Listed below are 11 crystals of two elements with their density, volume per atom and minimum direct gap, all calculated with mBEEF in VASP.

| crystal | structure | density (g/cm³) | volume per atom (Å³) | minimum direct gap (eV) |
|---|---|---|---|---|
| MoN2 | P6_3/mmc | 7.312 | 9.4 | 1.23 |
| Ga2O3 | R-3c | 6.369 | 9.8 | 3.58 |
| CdTe | wurtzite | 5.618 | 35.5 | 1.15 |
| CdSe | zinc blende | 5.423 | 29.3 | 1.22 |
| ZnSe | zinc blende | 5.104 | 23.5 | 1.93 |
| CdS | zinc blende | 4.649 | 25.8 | 1.83 |
| CdS | P3m1 | 4.647 | 25.8 | 1.83 |
| Rb2O | antifluorite | 3.858 | 26.8 | 2.46 |
| MgTe | P4_2/mnm | 3.581 | 35.2 | 3.41 |
| BP | zinc blende | 3.013 | 11.5 | 3.78 |
| LiN3 | C2/m | 1.853 | 11.0 | 4.67 |

Density and minimum direct gap tend to move in opposite directions here: where the density is higher, the minimum direct gap is usually smaller. For Ga2O3 (density 6.369 g/cm³, minimum direct gap 3.58 eV) and CdS (P3m1) (density 4.647 g/cm³, minimum direct gap 1.83 eV), the tendency fails: the higher density belongs to Ga2O3, yet its minimum direct gap is larger. The 4 crystals that contain cadmium have a mean minimum direct gap of 1.51 eV, the others one of 3.01 eV. LiN3 has the largest minimum direct gap in the table, at 4.67 eV, and CdTe the smallest, at 1.15 eV.